## Computed formation energy, volume per atom and density for a set of crystals that contain vanadium

Using UPET at the PET-OMat-S level, we have calculated the formation energy, volume per atom and density of 8 crystals that contain vanadium. The results are collected in the table below. Unlike the other columns, the mean atomic mass is determined by the formula and not by calculation.

<table>
<tr><th>crystal</th><th>formation energy (eV/atom)</th><th>volume per atom (Å³)</th><th>density (g/cm³)</th><th>mean atomic mass (u)</th></tr>
<tr><td>V2GePb (Pmmm)</td><td>0.394</td><td>17.402</td><td>9.1</td><td>95</td></tr>
<tr><td>HfTi2V2N5 (R-3m)</td><td>−1.461</td><td>9.750</td><td>7.6</td><td>45</td></tr>
<tr><td>ZrV2IrSi4 (Pm)</td><td>−0.447</td><td>14.549</td><td>7.1</td><td>62</td></tr>
<tr><td>VCrAs2 (P-3m1)</td><td>−0.278</td><td>15.832</td><td>6.6</td><td>63</td></tr>
<tr><td>TiVGe2 (Cmmm)</td><td>−0.267</td><td>15.369</td><td>6.6</td><td>61</td></tr>
<tr><td>TiNb2VSe8 (C2/m)</td><td>−0.726</td><td>21.669</td><td>5.9</td><td>76</td></tr>
<tr><td>Ti3V3C2N4 (C2/m)</td><td>−1.182</td><td>9.380</td><td>5.6</td><td>31</td></tr>
<tr><td>RbVBr3 (P6_3/mmc)</td><td>−1.351</td><td>32.479</td><td>3.8</td><td>75</td></tr>
</table>

Values of the volume per atom range from 9.380 Å³ for Ti3V3C2N4 to 32.479 Å³ for RbVBr3. In broad terms, the volume per atom tends to be larger where the mean atomic mass is higher. One exception is V2GePb relative to RbVBr3. The mean atomic mass is 95 u for V2GePb and 75 u for RbVBr3, but the volume per atom of V2GePb, 17.402 Å³, is smaller than the 32.479 Å³ of RbVBr3.